Data: transverse speed of sound, minimum optical phonon frequency and bulk modulus of crystals of four elements

Below are transverse speed of sound, minimum optical phonon frequency and bulk modulus for 7 crystals of four elements. The values were computed with LDA, using CP2K.

```
crystal,transverse speed of sound (km/s),min. optical phonon at Γ (cm⁻¹),bulk modulus (GPa)
Sc2AlInN4 (P2/m),4.9,150.62,224.4
AlB2AsP2 (I-4m2),5.2,149.44,126.2
Ga3InAsN3 (Cm),3.1,74.50,130.3
AlGaSbAs (I2_12_12_1),2.8,69.83,64.2
Sc2AlGaO6 (Cm),3.9,51.19,171.8
CdHg2Te2S (P3m1),1.4,17.32,49.5
Ge2Sn4Te3Se3 (P2/m),2.4,-81.51,56.1
```

Crystals with a higher transverse speed of sound mostly have a higher minimum optical phonon frequency as well. Compare AlB2AsP2 and Sc2AlInN4: transverse speed of sound 5.2 km/s against 4.9 km/s, minimum optical phonon frequency 149.44 cm⁻¹ against 150.62 cm⁻¹. Here the higher transverse speed of sound comes with a minimum optical phonon frequency that is lower. Crystals that contain aluminium (4 of them) average 4.2 km/s in transverse speed of sound. The remaining crystals average 2.3 km/s. Transverse speed of sound: maximum 5.2 km/s (AlB2AsP2), minimum 1.4 km/s (CdHg2Te2S). A negative frequency in this table stands for an imaginary mode, which shows that the structure as given is not stable.